In this section we turn to 12 films that contain oxygen, whose band gap and electron affinity were calculated with PBE+D3 using GPAW and are set out in the table below. Before these calculations were made, the structures had been relaxed with a different method, PBEsol.

```
crystal	crystal structure	film	band gap (eV)	electron affinity (eV)
SiO2(0001)	P3_221	5.5 Å	3.58	4.7
TeO2(001)	P4_32_12	9.3 Å	2.44	2.8
Bi2SeO2(101)	I4/mmm	11.1 Å	1.39	3.2
CeO2(111)	fluorite	6.2 Å	1.90	4.3
Al3Cu2AgO6(100)	C2/m	6.5 Å	0.22	5.2
AgIO4(100)	I-42m	10.4 Å	0.55	6.0
GaInO3(0001)	R-3	9.4 Å	1.90	4.6
CdO(110)	zinc blende	7.2 Å	0.63	5.1
GeTe2O6(010)	P2_1/c	13.8 Å	2.43	4.0
BeO(001)	P4_2/mnm	4.0 Å	4.79	1.9
Li2AlGaO4(010)	C2/m	7.1 Å	2.67	3.1
Lu2O3(0001)	P-3m1	5.6 Å	3.43	2.9
```

The largest band gap in the table belongs to BeO(001) and the smallest to Al3Cu2AgO6(100), the two values being 4.79 eV and 0.22 eV. The electron affinity broadly moves against the band gap, so that crystals whose band gap is larger tend to have an electron affinity that is smaller. Compare SiO2(0001) and Bi2SeO2(101). Although the band gap of SiO2(0001) is larger (3.58 eV against 1.39 eV), its electron affinity (4.7 eV) is larger than the 3.2 eV of Bi2SeO2(101).